Listed below are the surface energy and band gap of 7 films that contain selenium, as calculated with PBE+D3 in CP2K.

```
crystal,crystal structure,film,surface energy (J/m²),band gap (eV)
LuSe(110),rock salt,8.0 Å,1.090,0.0
LaCuSeO(100),P4/nmm,8.1 Å,0.979,1.4
GaCuSe2(110),I-42d,8.1 Å,0.593,1.0
CaSe(001),rock salt,5.9 Å,0.560,2.6
Cu2SeBr(11-20),R3m,5.8 Å,0.524,0.0
CdHgSeS(11-20),R3m,4.3 Å,0.347,1.6
Hg3SeS2(010),Cm,12.6 Å,0.309,0.5
```

The surface energy is highest for LuSe(110) (1.090 J/m²) and lowest for Hg3SeS2(010) (0.309 J/m²). No clear relation between band gap and surface energy is apparent in this table.